**Crystals of two elements compared by effective hole mass, volume per atom, density and band gap**

With HSE06 in VASP, we calculate the effective hole mass, volume per atom, density and band gap of 11 crystals of two elements and list them below.

\begin{tabular}{lrrrrr}
\hline
crystal & structure & hole mass (mₑ) & volume per atom (Å³) & density (g/cm³) & band gap (eV) \\
\hline
In3Ru & P4\_2/mnm & 0.30 & 22.285 & 8.3 & 0.57 \\
ZnTe & P6\_422 & 0.21 & 26.057 & 6.1 & 1.29 \\
GaN & zinc blende & 0.41 & 11.368 & 6.1 & 3.06 \\
CdS & wurtzite & 0.41 & 25.561 & 4.7 & 2.20 \\
Nb2O5 & C2/m & 1.87 & 13.850 & 4.6 & 3.80 \\
SiSn & zinc blende & 0.13 & 27.058 & 4.5 & 1.16 \\
ZnS & zinc blende & 0.40 & 19.901 & 4.1 & 3.31 \\
ZnS & R3m & 0.44 & 20.047 & 4.0 & 3.34 \\
CaO & rock salt & 0.84 & 13.892 & 3.4 & 5.32 \\
CaF2 & fluorite & 1.98 & 13.691 & 3.2 & 9.31 \\
Na3P & ReO3 type & 1.33 & 41.108 & 1.0 & 0.93 \\
\hline
\end{tabular}

- The volume per atom and the band gap mostly move in opposite directions in this table.
- CaO and GaN break the tendency. The volume per atom is larger for CaO (13.892 Å³, against 11.368 Å³), while the band gap is larger for CaO (5.32 eV, against 3.06 eV).
- Compare also ZnTe and In3Ru: the volume per atom is 26.057 Å³ for ZnTe and 22.285 Å³ for In3Ru, so ZnTe has the larger volume per atom. The band gap, however, is larger for ZnTe (1.29 eV) than for In3Ru (0.57 eV).
- Nb2O5 and CaF2 have nearly the same volume per atom, 13.850 Å³ and 13.691 Å³, yet their band gap differs clearly: 3.80 eV against 9.31 eV.